The table below gives the gap between filled and empty levels and maximum atomic spin moment for 10 point defects in crystals that contain selenium. All values were obtained from r2SCAN calculations carried out in the unnamed plane-wave code.

```
crystal        crystal structure                      defect  gap between filled and empty levels (eV)  max. spin moment of an atom (μB)
Cd3TeSe2                  Cmc2_1  Sb-doped, cell of 36 atoms                                      0.00                               0.2
In2CuAgTe2Se2                 C2  Bi-doped, cell of 32 atoms                                      0.00                               0.2
NaCrSe2                     R-3m  Sb-doped, cell of 28 atoms                                      0.00                               3.0
Zn3Hg2Se5                    R3m  Fe-doped, cell of 30 atoms                                      0.00                               3.5
Sb2Se3                         –             12.5% Ge, sheet                                      0.17                               0.2
MgAlInSe4                    I-4  Ge-doped, cell of 56 atoms                                      0.34                               0.2
ZnSe                    wurtzite  Pt-doped, cell of 36 atoms                                      0.37                               0.9
InAg2BSe4                    I-4  Ti-doped, cell of 32 atoms                                      0.55                               0.9
MgCu2SiSe4                Pmn2_1  Cl-doped, cell of 32 atoms                                      0.69                               0.3
Na4SeSO8                    F222   N-doped, cell of 28 atoms                                      1.66                               0.6
```

Within this set, the gap between filled and empty levels and the maximum atomic spin moment show no clear relation to each other.